The table below lists the calculated lattice parameter a and minimum direct gap of 8 crystals with the half-Heusler structure, obtained with AM05 in Quantum ESPRESSO.

```
crystal,a (Å),minimum direct gap (eV)
VFeP,5.271,1.0
VFeSb,5.712,1.0
VFeBi,5.847,1.0
LiZnAs,5.883,0.7
VRuSb,5.966,1.1
HfPdSi,6.011,1.5
ZrPdSi,6.030,1.2
BaClF,6.855,6.1
```

The lattice parameter a ranges from 5.271 Å for VFeP up to 6.855 Å for BaClF. Next, set minimum direct gap against lattice parameter a. On the whole, the crystals with a larger minimum direct gap are those with a larger lattice parameter a. Compare VFeP with LiZnAs. With 1.0 eV against 0.7 eV, VFeP has the larger minimum direct gap, and still its lattice parameter a is smaller: 5.271 Å against 5.883 Å.